Computed surface energy, density of states near the Fermi level and work function for films with (0001) faces

Computed with PBEsol (Quantum ESPRESSO): surface energy, density of states near the Fermi level and work function for 9 films with (0001) faces.

```
crystal        crystal structure    film  surface energy (J/m²)  DOS within 0.2 eV of the Fermi level (states/eV per atom)  work function (eV)
Y(0001)                      hcp   8.4 Å                  1.091                                                       2.20                 3.4
Pd(0001)                     hcp   4.6 Å                  1.594                                                       2.24                 5.4
Al2Sn(0001)               P6_222  13.0 Å                  0.555                                                       0.47                 4.0
Au(0001)                P6_3/mmc   7.2 Å                  0.991                                                       0.32                 5.4
Ag(0001)                P6_3/mmc  16.4 Å                  1.017                                                       0.29                 4.6
W2Mo5(0001)                 R-3m  19.0 Å                  3.425                                                       0.70                 4.1
Mg(0001)                     hcp  20.6 Å                  0.632                                                       0.43                 3.7
MgNi4S6(0001)                R-3  16.0 Å                  0.997                                                       0.69                 5.1
Zn(0001)                     hcp  11.6 Å                  0.481                                                       0.19                 4.3
```

There is no clear relation between the work function and the surface energy in this table.